# Calculated values of mean nearest-neighbour distance, minimum optical phonon frequency and maximum zone-centre phonon frequency without LO shift for crystals that contain carbon

Using the unnamed code with PBEsol, the mean nearest-neighbour distance, minimum optical phonon frequency and maximum zone-centre phonon frequency without LO shift were calculated for 7 crystals that contain carbon, and the table below presents them side by side.

<table>
<tr><th>crystal</th><th>mean nearest-neighbour distance (Å)</th><th>min. optical phonon at Γ (cm⁻¹)</th><th>max. phonon at Γ, no LO shift (cm⁻¹)</th></tr>
<tr><td>Ti2CO (R-3m)</td><td>2.110</td><td>246</td><td>698</td></tr>
<tr><td>TiVCN (P4mm)</td><td>2.060</td><td>184</td><td>693</td></tr>
<tr><td>NbVC (I-4m2)</td><td>2.024</td><td>181</td><td>778</td></tr>
<tr><td>ZrNb2CN2 (P3m1)</td><td>2.214</td><td>132</td><td>633</td></tr>
<tr><td>HfTa4C5 (R-3m)</td><td>2.227</td><td>92</td><td>687</td></tr>
<tr><td>Ge2CO6 (C222)</td><td>1.541</td><td>-175</td><td>1147</td></tr>
<tr><td>Ti7NbC4 (R3m)</td><td>2.091</td><td>194</td><td>728</td></tr>
</table>

Crystals with a higher maximum zone-centre phonon frequency without LO shift tend to have a smaller mean nearest-neighbour distance, although this is a tendency rather than a strict rule. A counterexample is provided by Ti2CO, whose maximum zone-centre phonon frequency without LO shift of 698 cm⁻¹ is higher than the 693 cm⁻¹ of TiVCN, while its mean nearest-neighbour distance (2.110 Å) is nevertheless larger than the 2.060 Å of TiVCN. The mean nearest-neighbour distance ranges from 1.541 Å for Ge2CO6 up to 2.227 Å for HfTa4C5, so these two crystals mark the smallest and the largest mean nearest-neighbour distance in the table.

By convention, imaginary phonon frequencies are written in the table as negative numbers, and a structure that has them is not stable in the form shown.